Point defects in crystals that contain rhodium: density of states near the Fermi level and change in volume per atom

This table summarizes calculated values of density of states near the Fermi level and change in volume per atom for 15 point defects in crystals that contain rhodium. Each value comes from r2SCAN, as implemented in the unnamed plane-wave code.

| crystal | crystal structure | defect | DOS within 0.4 eV of the Fermi level (states/eV per atom) | change in volume (%) |
|---|---|---|---|---|
| Rh3Pb2S2 | R-3m | Cd-doped, cell of 28 atoms | 0.394 | -0.9 |
| MnRhSb | half-Heusler | Si-doped, cell of 24 atoms | 0.583 | -2.0 |
| Cr3Rh | Pm-3n | Ni-doped, cell of 32 atoms | 1.335 | -1.0 |
| RhRu5 | Pmm2 | 12.5% Ag | 0.866 | 0.5 |
| VRh | P4/mmm | W-doped, cell of 32 atoms | 1.001 | 0.6 |
| Rh3W | P6_3/mmc | Ta-doped, cell of 24 atoms | 0.658 | 0.4 |
| Rh | fcc | 6.25% V | 1.222 | -0.4 |
| HfRh3 | Cu3Au type | Ti-doped, cell of 32 atoms | 0.845 | -0.9 |
| LaRhSi3 | I4mm | 20% Pd | 0.316 | 0.4 |
| Rh2Ru5 | C2/m | Ir-doped, cell of 35 atoms | 1.021 | 0.1 |
| YRh2Ge2 | I4/mmm | 10% Si | 0.449 | -0.7 |
| LaRhSi | P2_13 | Sn-doped, cell of 24 atoms | 0.423 | 2.5 |
| Al5Rh2 | P6_3/mmc | Ni-doped, cell of 28 atoms | 0.184 | -1.4 |
| ThRh2Si2 | I4/mmm | Al-doped, cell of 25 atoms | 0.504 | 0.8 |
| ThAlRh | P-62m | 16.7% Zn | 0.644 | -0.3 |

Within this table, the change in volume per atom and the density of states near the Fermi level show no clear relation to each other. In terms of change in volume per atom, the table spans from Si-doped MnRhSb, at -2.0 %, up to Sn-doped LaRhSi, at 2.5 %.